Here we give calculated volume per atom and transverse speed of sound for 12 crystals of space group R-3. All values come from PBE runs in the unnamed code.

```
crystal,volume per atom (Å³),transverse speed of sound (km/s)
Li2TaPO6,9.1,4.618
Al2O3,9.2,5.817
MnNiO3,9.4,4.166
MnCoO3,9.6,3.052
Li2TaAsO6,9.9,4.272
MgGeO3,10.1,4.397
Li2TaSbO6,10.8,4.019
Li2NbSbO6,10.8,4.419
HfNiO3,11.5,2.816
HfCoO3,11.7,2.397
NaNbO3,13.3,3.039
GaInSe3,24.5,1.659
```

Crystals with a higher transverse speed of sound tend to have a smaller volume per atom. Li2NbSbO6 runs against this trend: its transverse speed of sound is higher than that of MnCoO3 (4.419 km/s against 3.052 km/s), yet its volume per atom, at 10.8 Å³, is larger than the 9.6 Å³ of MnCoO3. Densities from PBE are usually slightly too low, since its volumes are slightly larger than measured.